## Lattice parameter a and density of states near the Fermi level of crystals of space group Imm2 that contain carbon

In this table, 12 crystals of space group Imm2 that contain carbon appear with their lattice parameter a and density of states near the Fermi level. None of the numbers were measured. All were calculated with r2SCAN in GPAW 26.7.0.

| crystal | a (Å) | DOS within 0.2 eV of the Fermi level (states/eV per atom) |
|---|---|---|
| TiTaVC3 | 3.06 | 0.4 |
| Si2GeSnC2 | 3.12 | 0.2 |
| Hf2Nb3C2N3 | 3.17 | 0.4 |
| Hf2GeC | 3.18 | 0.7 |
| Hf2TaC | 3.07 | 0.8 |
| Ge3C2 | 3.36 | 0.0 |
| Hf2Ta2NbC5 | 3.21 | 0.3 |
| Nb2CN | 3.00 | 0.5 |
| Si2Ge2PbC | 3.87 | 0.0 |
| Hf2Ti3C2N3 | 3.12 | 0.3 |
| GePb5C4 | 3.82 | 0.1 |
| Ge2C | 3.47 | 0.0 |

The largest lattice parameter a in the table belongs to Si2Ge2PbC, at 3.87 Å, and the smallest to Nb2CN, at 3.00 Å. Crystals with a higher density of states near the Fermi level mostly have a smaller lattice parameter a, though not every pair follows this. One exception is Hf2GeC: its density of states near the Fermi level is higher than that of TiTaVC3 (0.7 states/eV per atom against 0.4 states/eV per atom), yet its lattice parameter a is larger, at 3.18 Å against 3.06 Å. Likewise, Hf2TaC has a higher density of states near the Fermi level than Nb2CN (0.8 states/eV per atom and 0.5 states/eV per atom, respectively), while its lattice parameter a is larger than that of Nb2CN (3.07 Å against 3.00 Å). Of the entries, 6 contain germanium. Their mean lattice parameter a is 3.47 Å, while the remaining crystals average 3.10 Å.